Effective hole mass, elastic constant C33 and effective electron mass across a set of crystals that contain selenium

The table below lists the effective hole mass, elastic constant C33 and effective electron mass of 6 crystals that contain selenium, which I calculated with PBE+D3(BJ) in GPAW. Some of these crystals exist only on paper, and calculations like these did not tell whether all of them can be made.

```
crystal,structure,hole mass (mₑ),C33 (GPa),electron mass (mₑ)
Li2Be2SeC,P4mm,0.71,165.0,0.7
Sn2SeS3,P3m1,0.57,31.5,0.3
In2SeS,P3m1,0.19,37.4,0.1
GaSe,P-6m2,0.21,36.2,0.1
Ga3InTeSe3,P3m1,0.14,35.2,0.1
GaInTeSe,P3m1,0.12,38.1,0.1
```

The lowest elastic constant C33 belonged to Sn2SeS3 (31.5 GPa) and the highest elastic constant C33 to Li2Be2SeC (165.0 GPa). Plotting the elastic constant C33 against the effective electron mass for these crystals gave no clear pattern.